### Computed mean nearest-neighbour distance and formation energy of crystals that contain palladium

This table collects calculated mean nearest-neighbour distance and formation energy for 8 crystals that contain palladium. The method throughout is PBE, and the program is the unnamed code.

```
crystal              mean nearest-neighbour distance (Å)  formation energy (eV/atom)
CoNiPdIrSi8 (R3m)                                 2.3725                      −0.385
Li2PdO2 (C2/m)                                    1.9974                      −1.142
Cs2HgPdICl5 (I4mm)                                2.6965                      −1.171
Pd2SiGe (Pmm2)                                    2.5163                      −0.325
AlPd3Pb2 (R-3m)                                   2.7563                      −0.338
Mg2PdPt (C2/m)                                    2.7231                      −0.550
ZrPd6Si3Ge3 (P-6m2)                               2.5324                      −0.379
Zr4Pd3PtGe4 (Pm)                                  2.6345                      −0.934
```

No clear connection between the formation energy and the mean nearest-neighbour distance can be seen in these data. The formation energy ranges from −1.171 eV/atom for Cs2HgPdICl5 to −0.325 eV/atom for Pd2SiGe. A mean formation energy of −0.363 eV/atom is found for the 3 crystals that contain silicon, against −0.827 eV/atom for all other crystals in the table.